Calculations with PBE in VASP gave the change in volume per atom and distance to the site's neighbours shown here for 18 germanium-doped crystals.

```
crystal      crystal structure                                                                  defect  change in volume (%)  mean distance to neighbours (Å)
CaBi2O4                   Imma                                              Ge-doped, cell of 28 atoms                -3.603                           1.8310
AlGa2InSb4                P3m1                                              Ge-doped, cell of 32 atoms                -1.579                           2.5204
Ga3SbAs2                  P3m1                                              Ge-doped, cell of 36 atoms                -1.442                           2.4544
GaInAsP                    R3m                                              Ge-doped, cell of 28 atoms                -0.586                           2.4653
Ti3Ta3Al2C4               P3m1                                              Ge-doped, cell of 48 atoms                -0.253                           2.9677
Al6SbAs5                  P3m1                                              Ge-doped, cell of 48 atoms                -0.056                           2.4500
AlInSbP                   P3m1                                              Ge-doped, cell of 36 atoms                 0.023                           2.5633
Al5Sb2As2P                  Cm                                              Ge-doped, cell of 30 atoms                 0.125                           2.4739
LiInTl2F6                Fm-3m                                              Ge-doped, cell of 40 atoms                 0.154                           1.8460
Ga2SbP                   P-4m2                                              Ge-doped, cell of 32 atoms                 0.584                           2.4922
Al2GaP3                     Cm                                              Ge-doped, cell of 24 atoms                 0.592                           2.4405
Al3GaP2N2                   Pm                                              Ge-doped, cell of 32 atoms                 0.663                           2.4221
Al3GaSb2As2               Fmm2                                              Ge-doped, cell of 32 atoms                 0.695                           2.6518
Al2PN                       Cm  Ge-doped, −2.25% biaxial strain in the (10-10) plane, cell of 32 atoms                 0.862                           2.3516
GaAlN2                      Cm                                              Ge-doped, cell of 32 atoms                 1.198                           1.9659
AlAgO2                    R-3m                                              Ge-doped, cell of 28 atoms                 2.452                           1.9406
AlGa2N3                     R3                                              Ge-doped, cell of 24 atoms                 2.518                           1.9499
Sc5InN6                   Cmmm                                              Ge-doped, cell of 24 atoms                 6.777                           2.5028
```

The data give no consistent trend of distance to the site's neighbours with change in volume per atom. The largest distance to the site's neighbours in the table belongs to Ge-doped Ti3Ta3Al2C4 (2.9677 Å), the smallest distance to the site's neighbours to Ge-doped CaBi2O4 (1.8310 Å).